**Calculated Fermi velocity and density of states near the Fermi level of crystals that contain platinum**

This table covers 9 crystals that contain platinum. For each, it gives the Fermi velocity and density of states near the Fermi level. We calculated them with PBEsol in GPAW.

| crystal | mean Fermi velocity (×10⁵ m/s) | DOS within 0.2 eV of the Fermi level (states/eV per atom) |
|---|---|---|
| CePt (R-3m) | 3.42 | 1.613 |
| Mn3Pt (Cu3Au type) | 3.54 | 1.206 |
| AuPt (CsCl type) | 4.50 | 0.722 |
| YTaPt2 (Amm2) | 3.44 | 0.605 |
| MgPt (CsCl type) | 6.87 | 0.485 |
| HgPtSn (half-Heusler) | 8.98 | 0.465 |
| Li2InPt (F-43m) | 8.98 | 0.349 |
| NaInPtPb (F-43m) | 8.69 | 0.340 |
| LiGa2Pt (Heusler) | 10.81 | 0.224 |

The lowest Fermi velocity belongs to CePt (3.42 ×10⁵ m/s). The highest belongs to LiGa2Pt (10.81 ×10⁵ m/s). The density of states near the Fermi level tends to fall as the Fermi velocity rises. When the Fermi velocity is higher, the density of states near the Fermi level is mostly lower. HgPtSn and NaInPtPb go against this trend. HgPtSn has the higher Fermi velocity of the two, 8.98 ×10⁵ m/s against 8.69 ×10⁵ m/s. Yet its density of states near the Fermi level is higher: 0.465 states/eV per atom against 0.340 states/eV per atom. With 3.42 ×10⁵ m/s and 3.44 ×10⁵ m/s, CePt and YTaPt2 hardly differ in Fermi velocity. In density of states near the Fermi level they clearly do, with 1.613 states/eV per atom and 0.605 states/eV per atom.